**Point defects in crystals that contain silicon: maximum atomic spin moment and gap between filled and empty levels**

Calculated values of the maximum atomic spin moment and gap between filled and empty levels for 6 point defects in crystals that contain silicon are collected in the table. The calculations used HSE06 in VASP 6.6.1. Structures were not relaxed with the method used here but earlier, with PBEsol.

| crystal | crystal structure | defect | max. spin moment of an atom (μB) | gap between filled and empty levels (eV) |
|---|---|---|---|---|
| Ge2SiN4 | P2_1/m | Ge vacancy (site 2 of 2), cell of 27 atoms | 0.6 | 1.0 |
| Si3Ge3N8 | C2 | Si vacancy (site 1 of 2), cell of 27 atoms | 0.6 | 1.6 |
| SiO2 | C2 | As-doped, cell of 36 atoms | 0.4 | 2.6 |
| Si5GeN8 | Pm | Al-doped, cell of 28 atoms | 0.2 | 0.0 |
| Si3N4 | P6_3/m | N vacancy (site 2 of 2), cell of 27 atoms | 0.1 | 0.0 |
| ZrSiC2 | P3m1 | As-doped, cell of 48 atoms | 0.1 | 0.0 |

In most cases, a crystal with a larger maximum atomic spin moment also has a larger gap between filled and empty levels. Against this tendency, the Ge vacancy in Ge2SiN4 has a larger maximum atomic spin moment than As-doped SiO2 (0.6 μB against 0.4 μB) and still a smaller gap between filled and empty levels (1.0 eV against 2.6 eV).